Calculated electron affinity, ionisation energy and band gap for films that contain sulfur

The following table collects the electron affinity, ionisation energy and band gap for 8 films that contain sulfur. Every entry comes from a calculation with r2SCAN in VASP. Keep in mind that the geometries come from an earlier relaxation with PBE.

```
crystal            crystal structure    film  electron affinity (eV)  ionisation energy (eV)  band gap (eV)
Al2SeS(100)                   Pmn2_1   3.7 Å                    3.29                   5.840           2.55
In2SeS(100)                   Pmn2_1   8.2 Å                    4.32                   5.980           1.66
NaBiS2(010)                     Fdd2   8.8 Å                    3.73                   5.195           1.47
CuAsS(010)                      Pnma   5.7 Å                    4.00                   5.107           1.10
Pb5SeS4(100)                    Immm   8.6 Å                    3.39                   4.850           1.46
TiTl2As2S6(10-10)                P-3  17.2 Å                    4.36                   5.662           1.30
PbS(10-10)                    P6_3mc   7.1 Å                    4.00                   5.225           1.22
ZnCdSeS(11-20)                  P3m1   8.2 Å                    3.91                   6.160           2.25
```

If we sort by band gap, Al2SeS(100) comes out on top with 2.55 eV and CuAsS(010) ends up last with 1.10 eV. In most rows, the band gap is larger when the ionisation energy is higher. This is a tendency rather than a strict rule. A departure from this is found for TiTl2As2S6(10-10) and NaBiS2(010). Although the ionisation energy of TiTl2As2S6(10-10) is higher (5.662 eV versus 5.195 eV), its band gap is smaller (1.30 eV versus 1.47 eV).